For 7 crystals that contain germanium, the effective hole mass and band gap were calculated with SCAN, using GPAW 26.7.0, and are collected in the table below. All crystal structures had first been relaxed with r2SCAN, and the calculations start from these. Unlike the other columns, the mean atomic mass comes from the formula alone and was not calculated.

| crystal | hole mass (mₑ) | mean atomic mass (u) | band gap (eV) |
|---|---|---|---|
| Si11Ge (C2) | 0.2 | 31.8 | 0.812 |
| AlGeP (P3m1) | 0.2 | 43.5 | 0.958 |
| MgGeO2 (R-3m) | 0.5 | 32.2 | 1.163 |
| Cs2GeH6 (Fm-3m) | 1.6 | 38.3 | 1.898 |
| KGe2Br5 (I4/mcm) | 2.1 | 73.0 | 2.238 |
| MgGeN2 (R-3m) | 0.7 | 31.2 | 2.944 |
| Ge2N2O (Cmc2_1) | 1.4 | 37.9 | 3.313 |

Of the crystals in the table, Ge2N2O has the largest band gap (3.313 eV) and Si11Ge has the smallest band gap (0.812 eV). The effective hole mass mostly follows the band gap: crystals with a larger band gap generally show a larger effective hole mass. The trend does not hold for MgGeN2 and Cs2GeH6. Although MgGeN2 has the larger band gap, 2.944 eV compared with 1.898 eV, its effective hole mass of 0.7 mₑ is smaller than that of Cs2GeH6, 1.6 mₑ.